The calculations cover 10 lithium interstitials. They were run with r2SCAN+D3(BJ)-ATM in the unnamed plane-wave code. The table collects the resulting defect formation energy, maximum gap near the Fermi level and maximum shift of a host atom.

```
crystal,crystal structure,defect,defect formation energy (eV),max. gap near the Fermi level (eV),max. shift of a host atom (Å)
Ga3AsP2,Cm,"Li interstitial, cell of 37 atoms",0.6,1.711,0.1
AlIn3P4,P-43m,"Li interstitial, cell of 33 atoms",0.5,1.771,0.1
MoS2,P6_3/mmc,"Li interstitial, cell of 25 atoms",-0.8,0.967,0.1
ZnS,wurtzite,"Li interstitial, cell of 37 atoms",1.4,2.805,0.1
GaCuSiSe4,I-4,"Li interstitial, cell of 36 atoms",-0.1,1.875,0.2
ThHf2O6,P-31m,"Li interstitial, cell of 28 atoms",0.8,5.095,0.2
MgVO2,C2/m,"Li interstitial, cell of 33 atoms",5.2,0.842,0.2
Na3ClO,Pm-3m,"Li interstitial, cell of 41 atoms",2.1,2.609,0.5
ScInSiGeO7,P1,"Li interstitial, cell of 34 atoms",0.1,3.683,0.6
AgCl,rock salt,"Li interstitial, cell of 33 atoms",-0.6,1.218,0.8
```

The Li interstitial in MgVO2 has the highest defect formation energy here, 5.2 eV. The Li interstitial in MoS2 has the lowest, -0.8 eV. For these crystals, the defect formation energy and the maximum gap near the Fermi level appear unrelated. The 4 crystals that contain oxygen have a mean defect formation energy of 2.1 eV. The others have a mean of 0.2 eV.

The defect energies use the pure elements as the source and sink of atoms. The defects themselves are neutral.